# Maximum atomic spin moment and gap between filled and empty levels of point defects in crystals that contain selenium

We calculate the maximum atomic spin moment and gap between filled and empty levels of 10 point defects in crystals that contain selenium with HSEsol, using VASP, and collect the results in the table below. All crystal structures are relaxed beforehand with PBEsol.

| crystal | crystal structure | defect | max. spin moment of an atom (μB) | gap between filled and empty levels (eV) |
|---|---|---|---|---|
| BiSbSe3 | – | P-doped, sheet, cell of 35 atoms | 0.095 | 0.108 |
| In2SeS | – | 11.1% Sb, sheet | 0.260 | 0.115 |
| Ge2SeS | – | In-doped, sheet, cell of 32 atoms | 0.260 | 0.154 |
| As2Se3 | – | 16.7% I, sheet | 0.358 | 0.216 |
| MoSe2 | – | P-doped, sheet, cell of 36 atoms | 0.213 | 0.348 |
| Y2Nb2SeSN4 | P-6m2 | 25% C | 0.314 | 0.398 |
| NaInSe2 | R-3m | 25% Ti | 0.874 | 0.706 |
| BeSe | zinc blende | H interstitial, cell of 55 atoms | 0.244 | 0.943 |
| Pt3Se5S | – | N-doped, sheet, cell of 36 atoms | 0.600 | 1.926 |
| Mg3Zn3Se4S2 | P-4m2 | 16.7% Fe | 3.506 | 2.228 |

In most cases, the crystal with the larger gap between filled and empty levels also has the larger maximum atomic spin moment. The tendency does not hold for the H interstitial in BeSe and As2Se3 with 16.7% I. With a gap between filled and empty levels of 0.943 eV, the H interstitial in BeSe exceeds As2Se3 with 16.7% I (0.216 eV) in this respect, but its maximum atomic spin moment of 0.244 μB is smaller than that of As2Se3 with 16.7% I, which is 0.358 μB.